# A table of density and band gap for crystals of space group I2_12_12_1 that contain sulfur

We begin with a table of 6 crystals of space group I2_12_12_1 that contain sulfur and their density and band gap. The values come from calculations with LDA, carried out in CP2K. The mean atomic mass follows from the formula alone, so it is not among the calculated results.

| crystal | mean atomic mass (u) | density (g/cm³) | band gap (eV) |
|---|---|---|---|
| GeSeS | 61.22 | 4.305 | 1.433 |
| AlAgSeS | 61.47 | 4.703 | 1.451 |
| GaAgSeS | 72.16 | 5.444 | 0.509 |
| InAgSeS | 83.43 | 5.567 | 0.000 |
| Cd2SeS | 83.96 | 5.382 | 0.585 |
| GaAgTeS | 84.31 | 5.727 | 0.451 |

The density ranges from 4.305 g/cm³ for GeSeS to 5.727 g/cm³ for GaAgTeS. There is a tendency in the table for the density to be lower where the band gap is larger. The tendency is not without exceptions. Compare AlAgSeS with GeSeS: the band gap of AlAgSeS, 1.451 eV, is larger than the 1.433 eV of GeSeS, and yet the density of AlAgSeS, 4.703 g/cm³, is higher than that of GeSeS, 4.305 g/cm³.